# Table of change in volume per atom and density of states near the Fermi level for point defects in crystals that contain gold

The table listed the change in volume per atom and density of states near the Fermi level of 9 point defects in crystals that contain gold, calculated with LDA in Quantum ESPRESSO 7.5.

| crystal | crystal structure | defect | change in volume (%) | DOS within 0.4 eV of the Fermi level (states/eV per atom) |
|---|---|---|---|---|
| LaAuSb2 | P4/nmm | 25% Y | −2.0 | 0.289 |
| CuAu2Sn3 | Cmc2_1 | 16.7% As | −2.0 | 0.360 |
| LiGaAu | half-Heusler | 25% Cu | −1.1 | 0.400 |
| Ca2Au2Pb | P4/mbm | Cd-doped, cell of 30 atoms | −0.5 | 0.437 |
| Cd2AgAu | Heusler | 25% Zn | −0.4 | 0.242 |
| Ag2Au2PdSb | P-4m2 | 25% Cd | 0.9 | 0.423 |
| AuSn | NiAs type | 25% Y | 1.7 | 0.422 |
| Au | fcc | 6.25% Ca | 2.1 | 0.295 |
| Li2GaAu | F-43m | 25% Pb | 5.9 | 0.265 |

No crystal in the table exceeded Cd-doped Ca2Au2Pb in density of states near the Fermi level, which came to 0.437 states/eV per atom, and none fell below Cd2AgAu with 25% Zn, at 0.242 states/eV per atom. Between the change in volume per atom and the density of states near the Fermi level, the table revealed no consistent tendency.